Calculated density of states near the Fermi level and work function for films that contain titanium

Below are density of states near the Fermi level and work function of 11 films that contain titanium. All values were calculated in CP2K with PBE. Geometries come from a prior relaxation with LDA.

| crystal | crystal structure | film | DOS within 0.2 eV of the Fermi level (states/eV per atom) | work function (eV) |
|---|---|---|---|---|
| TiN(001) | rock salt | 10.4 Å | 0.4 | 2.753 |
| TiMo(110) | C2/m | 3.9 Å | 0.9 | 3.630 |
| TiS(10-10) | NiAs type | 8.3 Å | 1.1 | 3.913 |
| Ti3Pb(0001) | P6_3/mmc | 7.0 Å | 2.0 | 4.247 |
| TiTaGe2(010) | Amm2 | 7.5 Å | 0.8 | 3.777 |
| Ti2O3(0001) | R-3c | 6.9 Å | 1.2 | 2.942 |
| TiNi(001) | Cmcm | 9.2 Å | 0.7 | 3.972 |
| TiTaSi2(010) | Cmmm | 11.1 Å | 0.6 | 4.019 |
| HfTiSi3Ge(100) | C2 | 6.4 Å | 0.6 | 4.180 |
| TiSi(010) | Cmmm | 4.1 Å | 0.5 | 3.670 |
| Ti5WC6(100) | C2/m | 12.8 Å | 0.2 | 4.011 |

The work function is largest for Ti3Pb(0001) (4.247 eV) and smallest for TiN(001) (2.753 eV). Work function and density of states near the Fermi level show no clear relation in this table.